## A table of elastic constant C44, maximum zone-centre phonon frequency without LO shift and elastic constant C12 for crystals of space group P-4m2

We report the elastic constant C44, maximum zone-centre phonon frequency without LO shift and elastic constant C12 of 15 crystals of space group P-4m2, calculated at the PET-OMat-S level with UPET.

\begin{tabular}{lrrr}
\hline
crystal & C44 (GPa) & max. phonon at Γ, no LO shift (cm⁻¹) & C12 (GPa) \\
\hline
FeNi3Pt4 & 101.6 & 223.41 & 185.2 \\
TiAl3Co3W & 83.5 & 393.24 & 148.9 \\
MnFeNi3Pd3 & 95.1 & 251.05 & 140.8 \\
Co4Ni3Cu & 128.9 & 269.76 & 138.1 \\
Fe2Co3Cu3 & 109.6 & 269.57 & 134.8 \\
AlFeNi3Pd3 & 91.2 & 298.34 & 130.7 \\
Cu7Ag2Pd3 & 64.6 & 223.34 & 127.6 \\
MnAl2ReSi2 & 66.8 & 443.65 & 83.5 \\
Hf2SiGeS2 & 77.7 & 316.63 & 74.0 \\
Zr2SiGeS2 & 80.6 & 309.92 & 68.5 \\
MnAl2RePb2 & 45.8 & 301.58 & 48.3 \\
LiAgSnSb2 & 17.2 & 225.53 & 34.8 \\
MgSnN2 & 86.4 & 572.89 & 34.1 \\
Zn2TeSe & 31.2 & 181.13 & 19.5 \\
Li2CrTe2 & 4.3 & 333.96 & 12.4 \\
\hline
\end{tabular}

With 185.2 GPa, the elastic constant C12 of FeNi3Pt4 is the highest in the set. At the other end, Li2CrTe2 has 12.4 GPa. Where the elastic constant C44 is higher, the elastic constant C12 is usually higher too.

An exception is MgSnN2, whose elastic constant C44 of 86.4 GPa exceeds that of Cu7Ag2Pd3 (64.6 GPa), yet whose elastic constant C12 (34.1 GPa) is lower than that of Cu7Ag2Pd3 (127.6 GPa). On average, elastic constant C12 is 148.7 GPa for the 4 crystals that contain nickel and 71.5 GPa for the rest.